The table lists the maximum gap near the Fermi level and maximum atomic spin moment of 19 point defects in crystals that contain oxygen, calculated at the r2SCAN+rVV10 level with VASP 6.6.1. Structural relaxation preceded the present calculations and was carried out with PBEsol.

```
crystal    crystal structure                                                                 defect  max. gap near the Fermi level (eV)  max. spin moment of an atom (μB)
Y2TaNbO8                  C2                                              P-doped, cell of 24 atoms                               0.726                              0.33
GeNi2O4               spinel                                            O vacancy, cell of 27 atoms                               0.810                              1.66
LiTaO3                  Cmcm                                             Sn-doped, cell of 30 atoms                               2.853                              0.66
GeSn3O8                 Pmmm                                       F interstitial, cell of 25 atoms                               1.705                              0.65
Mg2Ti3O8              P6_3mc                                             Ag-doped, cell of 26 atoms                               1.624                              0.37
MnH2O2                     –                                     O vacancy, sheet, cell of 34 atoms                               0.848                              4.57
CaSiO3                   P-1                                             In-doped, cell of 30 atoms                               4.316                              0.15
K2NiO2                I4/mmm     K vacancy, −1% biaxial strain in the (001) plane, cell of 24 atoms                               1.196                              1.37
MnSO4                   Cmcm                                                                12.5% N                               0.752                              4.21
MnNiO3                   R-3                                           Mn vacancy, cell of 39 atoms                               0.285                              2.71
Sr2In2O5                Ima2                                                                  10% P                               0.657                              0.34
LaYNb2O8                  C2                                             Mo-doped, cell of 24 atoms                               2.453                              0.77
SnO2                P4_2/mnm                                       F interstitial, cell of 25 atoms                               0.871                              0.34
Al2O3                   R-3c                                           Al vacancy, cell of 39 atoms                               6.362                              0.42
MgGa2O4                 Imma                             Ga vacancy (4-fold site), cell of 27 atoms                               2.147                              0.60
ZrHf2SnO8               Pmmm                             Hf vacancy (site 2 of 2), cell of 23 atoms                               1.398                              0.65
NaV3O8                P2_1/m                                                               16.7% Hf                               1.490                              0.57
NaRhO2                  R-3m  Pt-doped, +0.75% biaxial strain in the (0001) plane, cell of 28 atoms                               1.254                              0.55
ZrHfGe2O8                I-4                                              N-doped, cell of 24 atoms                               2.430                              0.57
```

Within this table, no clear relation between the maximum gap near the Fermi level and the maximum atomic spin moment is apparent. The maximum atomic spin moment ranges from 0.15 μB for In-doped CaSiO3 to 4.57 μB for the O vacancy in MnH2O2.